## Calculated maximum zone-centre phonon frequency without LO shift, minimum optical phonon frequency and mean nearest-neighbour distance of crystals of space group P-4m2

For this exercise we computed the maximum zone-centre phonon frequency without LO shift, minimum optical phonon frequency and mean nearest-neighbour distance of 10 crystals of space group P-4m2 with PBE, using CP2K 2026.2, and collected the results in the following table.

```
crystal     max. phonon at Γ, no LO shift (cm⁻¹)  min. optical phonon at Γ (cm⁻¹)  mean nearest-neighbour distance (Å)
HfTiSe4                                    227.2                           -87.42                                 2.63
Zn2TeS                                     249.7                            66.69                                 2.48
KAgPbN2                                    260.1                           -49.34                                 2.52
AlTlSb2                                    288.5                            35.42                                 2.78
CuInS2                                     288.7                           -89.21                                 2.38
KCuPbN2                                    319.9                          -163.05                                 2.43
Ti2Pt2SiGe                                 328.9                           110.72                                 2.57
SiGe2C                                     553.3                           125.47                                 2.18
NbAlO4                                     717.2                            68.76                                 1.91
TaAlO4                                     747.1                            64.41                                 1.91
```

On the whole, the maximum zone-centre phonon frequency without LO shift falls as the mean nearest-neighbour distance rises: where the mean nearest-neighbour distance is larger, the maximum zone-centre phonon frequency without LO shift is usually lower. You can see an exception in AlTlSb2 and Zn2TeS: AlTlSb2 has the larger mean nearest-neighbour distance of the two, 2.78 Å compared with 2.48 Å, and still its maximum zone-centre phonon frequency without LO shift (288.5 cm⁻¹) is higher than that of Zn2TeS (249.7 cm⁻¹). When you look through the phonon frequencies in the table, keep in mind that a negative value stands for an imaginary frequency, so any such value shows that the structure is not stable in this form.